Here we look at 11 crystals of space group I4mm. For each of them the table gives the mean nearest-neighbour distance and minimum direct gap, calculated with r2SCAN in VASP 6.6.1.

\begin{tabular}{lrr}
\hline
crystal & mean nearest-neighbour distance (Å) & minimum direct gap (eV) \\
\hline
Sn4PbTe3S2 & 2.876 & 0.243 \\
Pb5Te2SeS2 & 2.937 & 0.806 \\
Ba2Ca2BiSbS & 3.030 & 0.860 \\
Ba4BiPO & 2.902 & 0.897 \\
Na6PbO5 & 2.239 & 1.778 \\
LaScCdO4 & 2.029 & 2.058 \\
ZrHfN2O & 2.023 & 2.526 \\
WSnO5 & 1.860 & 2.831 \\
RbYTiO4 & 2.152 & 3.029 \\
LaLuMgO4 & 2.054 & 3.466 \\
SrLaGaO4 & 2.115 & 4.002 \\
\hline
\end{tabular}

Crystals with a larger mean nearest-neighbour distance tend to have a smaller minimum direct gap. An exception is RbYTiO4. Its mean nearest-neighbour distance (2.152 Å) is larger than that of LaScCdO4 (2.029 Å), while its minimum direct gap (3.029 eV) is larger than that of LaScCdO4 (2.058 eV). Of all the crystals listed, Ba2Ca2BiSbS has the largest mean nearest-neighbour distance, at 3.030 Å. The smallest mean nearest-neighbour distance belongs to WSnO5, at 1.860 Å.